### Results for crystals that contain tantalum: mean nearest-neighbour distance and density

Below you find the mean nearest-neighbour distance and density for 16 crystals that contain tantalum. The numbers are calculated values. We used r2SCAN+rVV10 in VASP. The column for mean atomic mass needs no calculation. The formula gives it directly.

```json
[
  {"crystal": "TaW", "structure": "Cmmm", "mean atomic mass (u)": 182.4, "mean nearest-neighbour distance (Å)": 2.77, "density (g/cm³)": 18.2},
  {"crystal": "TaPdGe", "structure": "P4/nmm", "mean atomic mass (u)": 120.0, "mean nearest-neighbour distance (Å)": 2.61, "density (g/cm³)": 11.9},
  {"crystal": "TaPtSe4", "structure": "P2/m", "mean atomic mass (u)": 115.3, "mean nearest-neighbour distance (Å)": 2.55, "density (g/cm³)": 8.4},
  {"crystal": "TaTl3S4", "structure": "I-43m", "mean atomic mass (u)": 115.3, "mean nearest-neighbour distance (Å)": 2.60, "density (g/cm³)": 6.8},
  {"crystal": "Ta2WMoSe8", "structure": "Pmm2", "mean atomic mass (u)": 106.1, "mean nearest-neighbour distance (Å)": 2.55, "density (g/cm³)": 8.2},
  {"crystal": "HfTaC2", "structure": "P-4m2", "mean atomic mass (u)": 95.9, "mean nearest-neighbour distance (Å)": 2.10, "density (g/cm³)": 10.8},
  {"crystal": "Ta2Co9W", "structure": "R3m", "mean atomic mass (u)": 89.7, "mean nearest-neighbour distance (Å)": 2.45, "density (g/cm³)": 13.0},
  {"crystal": "ZrTa3Al2C2", "structure": "P3m1", "mean atomic mass (u)": 89.0, "mean nearest-neighbour distance (Å)": 2.36, "density (g/cm³)": 9.9},
  {"crystal": "TaNbP2", "structure": "Cm", "mean atomic mass (u)": 84.0, "mean nearest-neighbour distance (Å)": 2.53, "density (g/cm³)": 8.8},
  {"crystal": "TaSi2", "structure": "P6_222", "mean atomic mass (u)": 79.0, "mean nearest-neighbour distance (Å)": 2.56, "density (g/cm³)": 9.1},
  {"crystal": "Ta2O5", "structure": "Cmmm", "mean atomic mass (u)": 63.1, "mean nearest-neighbour distance (Å)": 1.93, "density (g/cm³)": 7.6},
  {"crystal": "Sr2HfTaO6", "structure": "P4/mmm", "mean atomic mass (u)": 63.1, "mean nearest-neighbour distance (Å)": 2.19, "density (g/cm³)": 7.8},
  {"crystal": "TaSiC2", "structure": "Pmm2", "mean atomic mass (u)": 58.3, "mean nearest-neighbour distance (Å)": 1.82, "density (g/cm³)": 8.4},
  {"crystal": "Ta2Si4GeC5", "structure": "P3m1", "mean atomic mass (u)": 50.6, "mean nearest-neighbour distance (Å)": 1.97, "density (g/cm³)": 6.7},
  {"crystal": "LiTaO3", "structure": "R3c", "mean atomic mass (u)": 47.2, "mean nearest-neighbour distance (Å)": 1.94, "density (g/cm³)": 7.5},
  {"crystal": "Na2TaNbO6", "structure": "R3", "mean atomic mass (u)": 41.6, "mean nearest-neighbour distance (Å)": 2.01, "density (g/cm³)": 5.8}
]
```

- In most cases a larger mean nearest-neighbour distance goes with a higher mean atomic mass.
- The tendency does not always hold. For TaSi2 the mean nearest-neighbour distance is 2.56 Å, for HfTaC2 it is 2.10 Å. The mean atomic mass of TaSi2 is 79.0 u, which is lower than the 95.9 u of HfTaC2.
- The mean nearest-neighbour distance spans a range from 1.82 Å for TaSiC2 to 2.77 Å for TaW.